## Computed band gap, mean nearest-neighbour distance, density and formation energy in crystals that contain lutetium

The table below lists the band gap, mean nearest-neighbour distance, density and formation energy of 12 crystals that contain lutetium, which I calculated with SCAN in VASP 6.6.1.

```
crystal        structure  band gap (eV)  mean nearest-neighbour distance (Å)  density (g/cm³)  formation energy (eV/atom)
Lu3InC             Pm-3m            0.0                                2.563             10.2                     −0.7235
La2LuYO6            P3m1            4.5                                2.299              7.2                     −3.8026
LuTe             WC type            0.0                                3.026              9.3                     −1.1778
LuAuSn      half-Heusler            0.3                                2.832             11.6                     −1.0649
LuScAl2Se6        P2_1/c            0.8                                2.494              5.4                     −1.2992
LuGaO3               R3m            1.8                                2.064              7.7                     −2.5360
Lu3AlC             Pm-3m            0.0                                2.545              9.0                     −0.5551
LuTa2AlO8             P2            4.2                                1.926              8.5                     −3.3457
LaLuO3              P3m1            4.6                                2.250              8.4                     −3.8412
LuAl3O6               R3            5.9                                1.893              6.2                     −3.4605
RbLuAsI              R3m            2.5                                3.045              5.7                     −1.3557
Lu3TlC             Pm-3m            0.0                                2.556             11.7                     −0.7066
```

The density ranges from 5.4 g/cm³ for LuScAl2Se6 up to 11.7 g/cm³ for Lu3TlC. Where the band gap is larger, the density is mostly lower. I would point to LaLuO3 and LuScAl2Se6 as a case that goes against this. Although LaLuO3 has the larger band gap (4.6 eV, compared with 0.8 eV), its density (8.4 g/cm³) is higher than that of LuScAl2Se6 (5.4 g/cm³). Of the crystals in the table, 3 contain carbon. Their mean density is 10.3 g/cm³, against 7.8 g/cm³ for the remaining ones. Keep in mind that some of these crystals exist only on paper, and calculations like these do not show which of them can be made.